## Computed mean nearest-neighbour distance and density for crystals that contain zirconium

We calculated the mean nearest-neighbour distance and density of 16 crystals that contain zirconium with r2SCAN in VASP 6.6.1. The table collects the results. Mean atomic masses are taken from the formulas, not from the calculations.

```
crystal,structure,mean nearest-neighbour distance (Å),density (g/cm³),mean atomic mass (u)
Zr10ZnCdPb6,P-31m,2.9113,9.603,129.6
Zr9Pd11,I4/m,2.7706,8.974,99.6
Zr2Pd,I4/mmm,2.9019,7.985,96.3
ZrTa3C4,R-3m,2.2481,12.240,85.3
ZrWSi2,Pmmm,2.6303,8.583,82.8
ZrTiSe4,P-4m2,2.6213,5.513,75.8
Sr2ZrHfP4,P2/m,2.7611,5.156,71.1
Zr2HfN3,C2/m,2.2524,9.385,67.2
ZrTi2,P-6m2,2.7981,5.463,62.3
ZrSi5Ge6,P3m1,2.4213,4.110,55.6
ZrNbN2,C2/m,2.2294,7.779,53.0
Zr3NbN4,P-6m2,2.2538,7.511,52.8
ZrSi3Ge3C,R3m,2.1284,4.482,50.7
ZrTi2MoSi4,C2/m,2.5171,5.189,49.4
ZrTiNb2N4,I-4m2,2.1826,7.321,47.6
Zr2Al3C4,P6_3/mmc,2.1078,4.796,34.6
```

The density is highest for ZrTa3C4 (12.240 g/cm³) and lowest for ZrSi5Ge6 (4.110 g/cm³). In general, the density is higher for crystals whose mean atomic mass is higher. Against this tendency, Sr2ZrHfP4 has a higher mean atomic mass than Zr3NbN4 (71.1 u and 52.8 u) and still a lower density (5.156 g/cm³ and 7.511 g/cm³). Sr2ZrHfP4 is less dense than Zr3NbN4 despite its heavier atoms because they take up more room, 22.90 Å³ per atom against 11.68 Å³. For the 4 crystals that contain silicon, the mean density is 5.591 g/cm³, compared with 7.644 g/cm³ for the rest.